Values of mean nearest-neighbour distance and surface energy in films with (10-10) faces that contain nickel

For 8 films with (10-10) faces that contain nickel, we calculated the mean nearest-neighbour distance and surface energy with PET-OMat-S, using UPET 0.3.1. The results are collected in the table below.

| crystal | crystal structure | film | mean nearest-neighbour distance (Å) | surface energy (J/m²) |
|---|---|---|---|---|
| NiMoP2(10-10) | P6_3/mmc | 5.8 Å | 2.3001 | 1.50 |
| FeCo8Ni3(10-10) | P-31m | 3.7 Å | 2.3533 | 2.50 |
| Ni(10-10) | hcp | 8.5 Å | 2.4272 | 2.05 |
| TiAl3Ni2(10-10) | P-3m1 | 4.8 Å | 2.4327 | 1.43 |
| HfAlNi(10-10) | P-62m | 11.8 Å | 2.5306 | 2.08 |
| MnNi(10-10) | R-3m | 4.9 Å | 2.4338 | 2.32 |
| NiTe2(10-10) | CdI2 type | 6.7 Å | 2.5261 | 0.34 |
| NiS(10-10) | NiAs type | 8.8 Å | 2.3287 | 0.44 |

The mean nearest-neighbour distance and the surface energy do not appear to be related in any systematic way here. HfAlNi(10-10) (2.5306 Å) and NiTe2(10-10) (2.5261 Å) match closely in mean nearest-neighbour distance. Their surface energy, however, is 2.08 J/m² and 0.34 J/m², respectively. At the top end of the surface energy values sits FeCo8Ni3(10-10) with 2.50 J/m². At the bottom end is NiTe2(10-10) with 0.34 J/m².